**Computed ionisation energy and surface energy for a set of films that contain gallium**

For 8 films that contain gallium, the ionisation energy and surface energy were calculated with PBEsol in GPAW. The values are given below.

```
crystal            crystal structure    film  ionisation energy (eV)  surface energy (J/m²)
GaIn3Te4(100)                  I-42m  12.4 Å                     4.7                   0.21
Al2Ga4Sb3As3(010)                 Cm   6.3 Å                     4.9                   0.65
AlGaSbAs(11-20)                  R3m   8.4 Å                     4.9                   0.58
GaIn2AsP2(010)                  Imm2   8.2 Å                     5.0                   0.72
GaInAsN(11-20)                  P3m1   3.8 Å                     5.3                   0.61
AlGa2P3(11-20)                  P3m1   5.8 Å                     5.5                   1.00
LiGaS2(11-20)                   P3m1   7.6 Å                     6.1                   0.30
GaInS3(10-10)                    R32   7.3 Å                     6.2                   0.24
```

The highest ionisation energy in the table is found for GaInS3(10-10) (6.2 eV), the lowest for GaIn3Te4(100) (4.7 eV). No tendency linking the surface energy to the ionisation energy can be made out from these values.